### Mean nearest-neighbour distance and c-axis Drude plasma energy for a set of crystals of space group P4/nmm

For 12 crystals of space group P4/nmm, the table gives mean nearest-neighbour distance and c-axis Drude plasma energy as calculated with PBE in VASP.

| crystal | mean nearest-neighbour distance (Å) | c-axis Drude plasma energy (eV) |
|---|---|---|
| AuPt | 2.82 | 4.50 |
| TaW | 2.79 | 7.10 |
| WMo | 2.75 | 7.22 |
| AgIr | 2.71 | 3.85 |
| ZrS | 2.62 | 2.88 |
| PdMoGe | 2.61 | 3.65 |
| CuPt | 2.59 | 4.95 |
| FeMo | 2.58 | 5.37 |
| CuPd | 2.58 | 5.73 |
| NiTc | 2.55 | 5.83 |
| CoCu | 2.47 | 5.74 |
| NiPdGe | 2.42 | 3.08 |

The mean nearest-neighbour distance ranges from 2.42 Å for NiPdGe to 2.82 Å for AuPt. Here the mean nearest-neighbour distance says little about the c-axis Drude plasma energy.